### A data brief on crystals that contain mercury: density and volume per atom

This brief collects calculated values of density and volume per atom for 15 crystals that contain mercury. All calculations were done with PBEsol in GPAW.

```
crystal         structure  density (g/cm³)  volume per atom (Å³)
MgCd2HgS4              Cm              4.9                  24.3
Zn2CdHgP2BrCl          Cm              5.1                  25.1
Mg2ZnHgTe3Se           Pm              5.3                  30.5
CaHgF4               Cmmm              5.4                  16.3
Ba2HgH6            I4/mmm              6.2                  14.4
CdHgS2              F-43m              6.2                  25.1
Ag2HgSnTe4           Fmm2              6.6                  32.8
CuAg3Hg2Sn2Te8         C2              6.7                  31.9
Hg3Te2Se             P3m1              7.9                  32.7
Hg4Te3Se            I-42m              7.9                  33.1
HgSn2Pb2Te5          P4mm              8.2                  30.3
HgSe             P6_3/mmc              8.3                  27.9
HgGeO3                R32              9.1                  11.8
Hg2TeS               R-3m              9.8                  23.8
RbKHg7               P3m1             10.0                  28.3
```

The density is highest for RbKHg7 and lowest for MgCd2HgS4, with values of 10.0 g/cm³ and 4.9 g/cm³. Across these entries, the density and the volume per atom vary without an evident pattern between them. The density of a crystal follows from two numbers: the mean atomic mass and the volume per atom. Dividing the first, in u, by the second, in Å³, and multiplying by 1.6605 gives g/cm³. Of the crystals listed, 3 contain cadmium. Their mean density is 5.4 g/cm³, compared with 7.6 g/cm³ for the others. These results say nothing about whether each crystal can actually be made. Some are known only from calculations.